# Crystals that contain oxygen and their minimum optical phonon frequency, bulk modulus and maximum zone-centre phonon frequency without LO shift

For 9 crystals that contain oxygen we ran LAK calculations in VASP 6.6.1. The table shows the resulting minimum optical phonon frequency, bulk modulus and maximum zone-centre phonon frequency without LO shift.

| crystal | structure | min. optical phonon at Γ (cm⁻¹) | bulk modulus (GPa) | max. phonon at Γ, no LO shift (cm⁻¹) |
|---|---|---|---|---|
| BeSeO4 | I-4 | 180.7 | 35.8 | 892.5 |
| BeTeO4 | I-4 | 156.8 | 25.0 | 848.3 |
| SrZrO3 | cubic perovskite | -54.9 | 163.0 | 545.5 |
| SrTiO3 | cubic perovskite | -97.6 | 178.8 | 536.1 |
| SnPbO3 | cubic perovskite | -103.6 | 167.5 | 662.4 |
| PbZrO3 | cubic perovskite | -129.9 | 163.8 | 524.0 |
| YNbO4 | Cmmm | -248.9 | 180.3 | 784.0 |
| TiGeO3 | cubic perovskite | -249.5 | 186.9 | 555.9 |
| WO3 | ReO3 type | -288.4 | 257.6 | 588.4 |

The highest bulk modulus in the table belongs to WO3 (257.6 GPa). The lowest bulk modulus belongs to BeTeO4 (25.0 GPa). If you compare pairs of crystals, the one with the higher minimum optical phonon frequency mostly has the lower bulk modulus. The tendency does not hold for SrTiO3 and PbZrO3. The minimum optical phonon frequency of SrTiO3 is -97.6 cm⁻¹ and that of PbZrO3 is -129.9 cm⁻¹, but the bulk modulus of SrTiO3 (178.8 GPa) is higher than that of PbZrO3 (163.8 GPa). A word on reading the table: frequencies listed as negative are really imaginary. Their presence tells us that this form of the structure is not stable.